Mean nearest-neighbour distance and Young's modulus in a set of crystals of space group Immm

I calculated the mean nearest-neighbour distance and Young's modulus of 15 crystals of space group Immm with PBEsol in the unnamed plane-wave code and list the results in the table below.

| crystal | mean nearest-neighbour distance (Å) | Young's modulus (GPa) |
|---|---|---|
| ZrHf2MoPb2 | 2.933 | 75 |
| Mg3Te2Se | 2.817 | 87 |
| VAu2 | 2.748 | 134 |
| Ni2Mo | 2.519 | 283 |
| VCu2 | 2.441 | 138 |
| Mn3Fe6Si2Ge | 2.382 | 209 |
| Y2Sc3N5 | 2.272 | 344 |
| Hf3CN2 | 2.260 | 457 |
| Sc4InN5 | 2.219 | 347 |
| Sc4AlN5 | 2.168 | 391 |
| Sc2AlN3 | 2.125 | 386 |
| Sr2MnO3 | 2.113 | 162 |
| SrZn2O3 | 2.095 | 150 |
| IrRu3O8 | 1.937 | 272 |
| NaLiCr2F8 | 1.929 | 64 |

The Young's modulus does not follow the mean nearest-neighbour distance in any clear way here. A nearly identical mean nearest-neighbour distance (2.125 Å for Sc2AlN3, 2.113 Å for Sr2MnO3) does not imply a similar Young's modulus: the values are 386 GPa and 162 GPa. I find the largest mean nearest-neighbour distance for ZrHf2MoPb2 and the smallest for NaLiCr2F8, at 2.933 Å and 1.929 Å respectively.